The table below lists the maximum zone-centre phonon frequency without LO shift and formation energy of 12 crystals of space group Pmmn, calculated with PBE in VASP. Mean atomic masses were not computed in this study but derived from the formulas.

| crystal | mean atomic mass (u) | max. phonon at Γ, no LO shift (cm⁻¹) | formation energy (eV/atom) |
|---|---|---|---|
| Ni3Si2Ge | 51 | 372.46 | −0.3565 |
| AlCu | 45 | 332.70 | −0.1541 |
| RhRu3 | 102 | 246.50 | 0.0056 |
| ScGaN2 | 36 | 613.03 | −0.9233 |
| ScInN2 | 47 | 550.32 | −0.7666 |
| TiAgPd2 | 92 | 215.54 | −0.4081 |
| ScBO3 | 21 | 1415.97 | −2.9484 |
| NiSi | 43 | 399.66 | −0.4550 |
| MgZnO2 | 30 | 592.95 | −2.0153 |
| Ta2O5 | 63 | 973.35 | −2.8542 |
| SnPbTeS | 121 | 160.61 | −0.3823 |
| CaCdF4 | 38 | 376.68 | −3.0548 |

On the whole, the higher the maximum zone-centre phonon frequency without LO shift, the lower the formation energy. The rule does not hold for every pair. Although ScGaN2 has the higher maximum zone-centre phonon frequency without LO shift (613.03 cm⁻¹, compared with 376.68 cm⁻¹ for CaCdF4), its formation energy of −0.9233 eV/atom is higher than the −3.0548 eV/atom of CaCdF4. The same kind of exception appears for Ni3Si2Ge and TiAgPd2. With 372.46 cm⁻¹, Ni3Si2Ge has a higher maximum zone-centre phonon frequency without LO shift than TiAgPd2, which has 215.54 cm⁻¹. Even so, the formation energy of Ni3Si2Ge (−0.3565 eV/atom) is higher than that of TiAgPd2 (−0.4081 eV/atom). Although the maximum zone-centre phonon frequency without LO shift of Ni3Si2Ge (372.46 cm⁻¹) is close to that of CaCdF4 (376.68 cm⁻¹), their formation energy differs clearly, at −0.3565 eV/atom and −3.0548 eV/atom.